The table lists mean nearest-neighbour distance and band gap for 8 crystals of space group C2/m that contain fluorine, calculated with PBE+D3(BJ) in VASP 6.6.1. The column of mean atomic mass follows directly from each formula.

```
crystal  mean atomic mass (u)  mean nearest-neighbour distance (Å)  band gap (eV)
NbSbF8                   36.7                                1.979           0.00
Sb2AsPF                  73.7                                2.376           0.00
VSbF8                    32.5                                1.910           0.00
TaSbF8                   45.5                                1.986           0.47
GePbF8                   43.2                                1.904           1.80
AgSO3F                   34.5                                1.625           2.66
GeSnF8                   34.3                                1.869           3.31
SiGeF8                   25.3                                1.724           4.17
```

By and large, the crystals with the larger band gap are those with the smaller mean nearest-neighbour distance. TaSbF8 and VSbF8 break the pattern. The band gap of TaSbF8 is larger (0.47 eV against 0.00 eV), but its mean nearest-neighbour distance is larger (1.986 Å against 1.910 Å). Mean band gap: 0.12 eV for the 4 crystals that contain antimony, 2.98 eV for the rest.